**Point defects in crystals that contain silicon, with outward shift of the neighbours, defect formation energy and maximum shift of a host atom**

The table lists outward shift of the neighbours, defect formation energy and maximum shift of a host atom for 9 point defects in crystals that contain silicon. All values were calculated with PET-OMat-S in UPET 0.3.1.

```
crystal  crystal structure                                                                                      defect  mean outward shift of neighbours (Å)  defect formation energy (eV)  max. shift of a host atom (Å)
Si7Ge5                P3m1                                                  Si vacancy (site 6 of 7), cell of 35 atoms                                 -0.56                         2.212                          2.186
SiGe                    Cm                                        Si vacancy (next to 2 Ge and 2 Si), cell of 35 atoms                                 -0.27                         2.967                          0.384
Si7C                    Cm  C-on-Si antisite (site 7 of 7), −0.75% biaxial strain in the (001) plane, cell of 32 atoms                                 -0.31                         1.399                          0.341
GeSiC2                 R3m                                                          C-on-Si antisite, cell of 28 atoms                                 -0.22                         3.727                          0.230
Al2SiO5                P-1                                                  Al vacancy (site 3 of 4), cell of 31 atoms                                  0.16                        12.495                          0.210
Si2GeN4             P2_1/m                                                   N vacancy (site 1 of 4), cell of 27 atoms                                 -0.04                         3.840                          0.193
Si2PbC3             P6_3mc                                                  C vacancy (next to 4 Si), cell of 35 atoms                                  0.08                         2.895                          0.164
SiC                 P6_3mc                                                   C vacancy (site 1 of 3), cell of 47 atoms                                  0.06                         3.047                          0.075
FeCo2Si            Heusler                                                         Fe-on-Si antisite, cell of 32 atoms                                  0.04                         1.175                          0.035
```

Where the outward shift of the neighbours is larger, the maximum shift of a host atom is usually smaller. Against this trend, the maximum shift of a host atom of the Al vacancy in Al2SiO5 (0.210 Å) is larger than that of the Fe-on-Si antisite in FeCo2Si (0.035 Å), even though the outward shift of the neighbours of the Al vacancy in Al2SiO5 (0.16 Å) is larger than that of the Fe-on-Si antisite in FeCo2Si (0.04 Å). The mean outward shift of the neighbours is -0.27 Å for the 4 crystals that contain germanium and 0.01 Å for all others. The outward shift of the neighbours ranges from -0.56 Å for the Si vacancy in Si7Ge5 to 0.16 Å for the Al vacancy in Al2SiO5.

Only neutral defects are treated, and their energies refer to atoms exchanged with the pure elements.